For 8 crystals that contain oxygen we calculated the band gaps with PBE, using GPAW. The results are collected in the table below. Before these calculations, all structures had been relaxed with PBEsol. The mean atomic mass follows from the formula, so it does not depend on the method used.

\begin{tabular}{lrr}
\hline
crystal & band gap (eV) & mean atomic mass (u) \\
\hline
LaYAl2O6 (R32) & 4.59 & 38 \\
LiLaMo2O8 (I-4) & 3.44 & 39 \\
Li2ZrWO6 (R3) & 3.21 & 38 \\
HfTiSn2Pb4O12 (I4mm) & 2.27 & 74 \\
SrTiO3 (P4/mbm) & 1.91 & 37 \\
CaTaBiO6 (F-43m) & 1.18 & 58 \\
SiTeO4 (Cmmm) & 0.23 & 37 \\
Sr2TiNbO6 (P4/mmm) & 0.00 & 41 \\
\hline
\end{tabular}

The mean atomic mass and the band gap of these crystals do not follow each other in any clear way. Of the crystals listed, LaYAl2O6 has the largest band gap (4.59 eV) and Sr2TiNbO6 has the smallest band gap (0.00 eV). Expect band gaps from PBE to be smaller than measured values in most cases.